The table gives calculated values of the work function and surface energy for 14 films with (11-20) faces. The calculations were done in VASP with PBEsol.

```
crystal            crystal structure   film  work function (eV)  surface energy (J/m²)
Mn3Cd2Te5(11-20)                 R3m  6.8 Å                 4.8                   0.35
In3Sb2As(11-20)                P-3m1  8.2 Å                 4.6                   0.54
SrSi2(11-20)               CdI2 type  9.9 Å                 3.5                   0.73
YSi2(11-20)                   P6/mmm  8.1 Å                 4.0                   0.77
Al3Ag(11-20)                   P-6m2  7.2 Å                 4.1                   1.08
Si7Pb(11-20)                     R3m  9.9 Å                 4.5                   1.15
Al3Ni(11-20)                    R-3m  4.2 Å                 4.4                   1.49
ZrSiC2(11-20)                 P6_3mc  4.9 Å                 3.6                   1.62
Al6CoNiCu2(11-20)               P3m1  8.1 Å                 4.7                   1.70
ZnAl3C3(11-20)                   R3m  5.1 Å                 4.2                   1.85
CoCu(11-20)                  WC type  7.4 Å                 4.5                   2.31
VSi2(11-20)                   P6_222  5.3 Å                 4.4                   2.50
FeNi(11-20)                     R-3m  3.7 Å                 4.4                   2.60
Nb4C3(11-20)                     R3m  7.8 Å                 3.8                   3.46
```

Looking at the work function, the two ends of the range are Mn3Cd2Te5(11-20) with 4.8 eV and SrSi2(11-20) with 3.5 eV. Knowing the work function of a crystal here does not say much about its surface energy. The 3 crystals that contain carbon have a mean work function of 3.9 eV, while the others have a mean work function of 4.4 eV.